Overview of band gap and formation energy in crystals that contain scandium

The following 10 crystals that contain scandium were calculated with SCAN+rVV10 in VASP. The table gives their band gap and formation energy.

| crystal | structure | band gap (eV) | formation energy (eV/atom) |
|---|---|---|---|
| ScInSeS | R3m | 0.6 | -1.426 |
| ScRhS | half-Heusler | 0.0 | -1.169 |
| ScSiSe3 | P-31m | 1.4 | -1.186 |
| ScRhSe | half-Heusler | 0.0 | -1.159 |
| ScTaSn2O6 | Fm-3m | 2.2 | -2.466 |
| ScTaPb2O6 | Pmm2 | 2.8 | -2.614 |
| ScSiS3 | P-31m | 1.4 | -1.456 |
| ScRhTe | half-Heusler | 0.5 | -1.252 |
| ScVO4 | I4_1/amd | 3.0 | -3.246 |
| ScSiTe3 | P-31m | 0.8 | -0.743 |

As a rule, the formation energy falls as the band gap rises, although individual crystals deviate. One exception is ScSiSe3 compared with ScInSeS. Its band gap of 1.4 eV exceeds the 0.6 eV of ScInSeS, while its formation energy of -1.186 eV/atom is higher than the -1.426 eV/atom of ScInSeS.